**Calculated density and birefringence of crystals of three elements**

Calculated density and birefringence are tabulated for 9 crystals of three elements. Calculations were done with PBEsol in VASP 6.6.1.

```
crystal          structure  density (g/cm³)  birefringence, extraordinary less ordinary index
HfNiSi        half-Heusler             9.41                                             0.000
Ce3HfO8              Pm-3m             8.08                                             0.000
ZnTlF3    cubic perovskite             7.78                                             0.000
CuPN2                I-42d             5.37                                            -0.033
Na2PtF6              P-3m1             5.24                                            -0.078
KTlBr2               P-3m1             4.73                                            -0.021
Mg3BeTe4             P-43m             4.06                                             0.000
KClO3                  R3m             2.51                                            -0.125
K3CdH5              I4/mcm             2.38                                             0.025
```

No consistent trend links the density to the birefringence across these crystals.